Computed values of density and mean nearest-neighbour distance for crystals that contain cerium

Calculations with MACE-MPA-0 in MACE 0.3.16 were carried out for 9 crystals that contain cerium, and the resulting density and mean nearest-neighbour distance are tabulated below.

| crystal | structure | density (g/cm³) | mean nearest-neighbour distance (Å) |
|---|---|---|---|
| CeNi4Pb | Cmmm | 9.92 | 2.55 |
| CeLuO3 | P3m1 | 8.53 | 2.27 |
| CeFeCoGe2 | I-4m2 | 8.06 | 2.51 |
| CeMoSi | P4/nmm | 7.25 | 2.74 |
| Ce2AlRuO6 | I4/m | 7.24 | 2.01 |
| CeCu2SiGe | I4mm | 7.16 | 2.56 |
| CeO2 | rutile | 5.95 | 2.25 |
| Ce2Al2SiGe | Imm2 | 5.52 | 2.69 |
| Ce2CuS4 | I4/mmm | 5.37 | 2.52 |

The highest density in the table is found for CeNi4Pb, at 9.92 g/cm³, and the lowest density for Ce2CuS4, at 5.37 g/cm³. When the density is compared with the mean nearest-neighbour distance, no consistent pattern is found for these crystals. The crystals Ce2AlRuO6 and CeCu2SiGe have nearly the same density (7.24 g/cm³ and 7.16 g/cm³), yet their values of mean nearest-neighbour distance differ clearly: 2.01 Å against 2.56 Å.